Calculated density, transverse speed of sound and Poisson's ratio of crystals of space group P4/mmm

The following table gives density, transverse speed of sound and Poisson's ratio for 10 crystals of space group P4/mmm. Each value is a calculated one. The method is MACE-MPA-0, and the program is MACE.

| crystal | density (g/cm³) | transverse speed of sound (km/s) | Poisson's ratio |
|---|---|---|---|
| Ca4AsPO | 2.942 | 3.60 | 0.23 |
| CaMgTi2P4 | 3.271 | 3.82 | 0.26 |
| NaAs | 3.928 | 2.37 | 0.28 |
| Ba3CaN2O | 4.734 | 2.17 | 0.30 |
| EuSnSO2 | 6.461 | 2.84 | 0.26 |
| Al2NiRu | 6.875 | 3.97 | 0.26 |
| Ba4ZrHf2TiO12 | 7.056 | 3.65 | 0.25 |
| CoPdSn4 | 8.133 | 1.85 | 0.34 |
| Hf3NbN4 | 12.326 | 3.12 | 0.32 |
| Ta5CoMo4 | 13.641 | 2.39 | 0.36 |

The lowest Poisson's ratio belongs to Ca4AsPO (0.23). The highest belongs to Ta5CoMo4 (0.36). The Poisson's ratio tends to follow the density. When the density is higher, the Poisson's ratio is mostly higher.

Ba4ZrHf2TiO12 and NaAs break the pattern. The density is 7.056 g/cm³ for Ba4ZrHf2TiO12 and 3.928 g/cm³ for NaAs. The Poisson's ratio is 0.25 for Ba4ZrHf2TiO12 and 0.28 for NaAs, so that of Ba4ZrHf2TiO12 is lower. We can split the table in two. The 4 crystals that contain oxygen average 0.26 in Poisson's ratio. The others average 0.30.